### Distance to the site's neighbours and change in volume per atom of lanthanum-doped crystals that contain oxygen

The distance to the site's neighbours and change in volume per atom of 10 lanthanum-doped crystals that contain oxygen were calculated with r2SCAN in the unnamed code, and the results are collected in the following table.

| crystal | crystal structure | defect | mean distance to neighbours (Å) | change in volume (%) |
|---|---|---|---|---|
| Ba2CaMoO6 | I4/m | La-doped, cell of 30 atoms | 2.91 | −0.9 |
| Ba2Nb5O9 | P4/mmm | La-doped, cell of 32 atoms | 2.86 | −0.7 |
| BaMoO3 | cubic perovskite | La-doped, cell of 40 atoms | 2.78 | −0.4 |
| SrCu2O3 | Pmmn | La-doped, cell of 48 atoms | 2.56 | 0.0 |
| Sr2GeO4 | Ama2 | La-doped, cell of 28 atoms | 2.27 | 0.1 |
| BaBiO3 | C2/m | La-doped, cell of 30 atoms | 2.46 | 0.3 |
| Y3TaO7 | Cmcm | La-doped, cell of 44 atoms | 2.55 | 1.1 |
| YCuO2 | R-3m | La-doped, cell of 28 atoms | 2.42 | 2.5 |
| WO3 | P4/nmm | La-doped, cell of 32 atoms | 2.33 | 2.9 |
| MgZn2O3 | Pmm2 | La-doped, cell of 48 atoms | 2.27 | 3.2 |

The change in volume per atom and the distance to the site's neighbours tend to move in opposite directions: where the change in volume per atom is larger, the distance to the site's neighbours is usually smaller. A case that runs against it is La-doped YCuO2, whose change in volume per atom of 2.5 % exceeds the 0.1 % of La-doped Sr2GeO4, while its distance to the site's neighbours of 2.42 Å is larger than the value for La-doped Sr2GeO4, 2.27 Å. Averaging the distance to the site's neighbours over the 4 crystals that contain barium gives 2.75 Å, compared with 2.40 Å for the rest.